### Maximum atomic spin moment, maximum gap near the Fermi level and substitution energy for fluorine-doped crystals that contain oxygen

We start from a table of 10 fluorine-doped crystals that contain oxygen. For each one it gives the maximum atomic spin moment, maximum gap near the Fermi level and substitution energy, as calculated with PBEsol in the unnamed code.

\begin{tabular}{lrrrrr}
\hline
crystal & crystal structure & defect & max. spin moment of an atom (μB) & max. gap near the Fermi level (eV) & substitution energy (eV) \\
\hline
YScSiO5 & C2 & F-doped, cell of 32 atoms & 0.2 & 4.517 & 2.167 \\
GdTaO4 & C2/c & F-doped, cell of 24 atoms & 6.8 & 3.584 & 1.264 \\
La5YO9 & Cm & F-doped, cell of 30 atoms & 0.0 & 3.284 & 0.708 \\
LiNbO3 & R-3 & F-doped, cell of 40 atoms & 0.2 & 3.254 & 0.472 \\
Hf2TiVO8 & Pm & F-doped, cell of 24 atoms & 1.1 & 2.620 & 0.210 \\
Y2Ti2O7 & Fd-3m & F-doped, cell of 44 atoms & 0.2 & 2.557 & 0.001 \\
CaSeO4 & I4\_1/a & F-doped, cell of 24 atoms & 0.2 & 2.496 & -0.631 \\
InAgSe2O8 & C2/m & F-doped, cell of 48 atoms & 0.3 & 0.833 & -0.617 \\
LiLa2FeO6 & R-3 & F-doped, cell of 40 atoms & 2.1 & 0.773 & -1.739 \\
TiNiO3 & R-3 & F-doped, cell of 40 atoms & 1.5 & 0.664 & -0.284 \\
\hline
\end{tabular}

In this set, no crystal has a substitution energy above that of F-doped YScSiO5 (2.167 eV), and none has one below that of F-doped LiLa2FeO6 (−1.739 eV). On the whole, a larger maximum gap near the Fermi level goes with a higher substitution energy in this table. Not every pair follows this. Although F-doped CaSeO4 has a larger maximum gap near the Fermi level than F-doped TiNiO3 (2.496 eV against 0.664 eV), its substitution energy is lower (−0.631 eV against −0.284 eV). The 3 crystals that contain yttrium have a mean substitution energy of 0.959 eV. The others have a mean of −0.189 eV.